We calculated the distance to the site's neighbours and maximum gap near the Fermi level of 16 point defects in crystals that contain potassium with PBEsol as implemented in GPAW, and the values are collected in the table.

| crystal | crystal structure | defect | mean distance to neighbours (Å) | max. gap near the Fermi level (eV) |
|---|---|---|---|---|
| K4ZnP2 | R-3m | Ba-doped, cell of 28 atoms | 3.635 | 1.0 |
| K4HgP2 | R-3m | Na-doped, cell of 28 atoms | 3.546 | 1.0 |
| KMgP | P4/nmm | Sr-doped, cell of 24 atoms | 3.505 | 1.6 |
| KI | Immm | Te-doped, −2.25% biaxial strain in the (110) plane, cell of 32 atoms | 3.502 | 3.0 |
| KLiTe | P4/nmm | Sr-doped, cell of 24 atoms | 3.457 | 2.3 |
| K3BaSe2Cl | P4/mmm | I-doped, cell of 28 atoms | 3.381 | 1.0 |
| K2NaCl3 | P-3m1 | Ba-doped, cell of 24 atoms | 3.060 | 4.7 |
| KCl | rock salt | 6.25% O | 2.950 | 3.9 |
| KMnF3 | cubic perovskite | Sr-doped, cell of 40 atoms | 2.779 | 1.9 |
| K2GeAs2 | Ibam | 25% Se | 2.628 | 0.7 |
| RbKH2 | P4/mmm | Sr-doped, cell of 32 atoms | 2.545 | 2.3 |
| RbKTiCl6 | F-43m | Sn-doped, cell of 36 atoms | 2.439 | 2.1 |
| CsKH2F4 | I422 | Ca-doped, cell of 32 atoms | 2.401 | 6.1 |
| KScO2 | R-3m | 14.3% Hf | 2.119 | 3.7 |
| KZnF3 | cubic perovskite | 12.5% Ga | 2.013 | 3.0 |
| K2NbBiO6 | Fm-3m | Mo-doped, cell of 40 atoms | 1.959 | 0.4 |

The distance to the site's neighbours ranged from 1.959 Å for Mo-doped K2NbBiO6 to 3.635 Å for Ba-doped K4ZnP2. No clear relation between the distance to the site's neighbours and the maximum gap near the Fermi level was found in this table. A mean distance to the site's neighbours of 3.562 Å was found for the 3 crystals that contain phosphorus, against 2.710 Å for the others.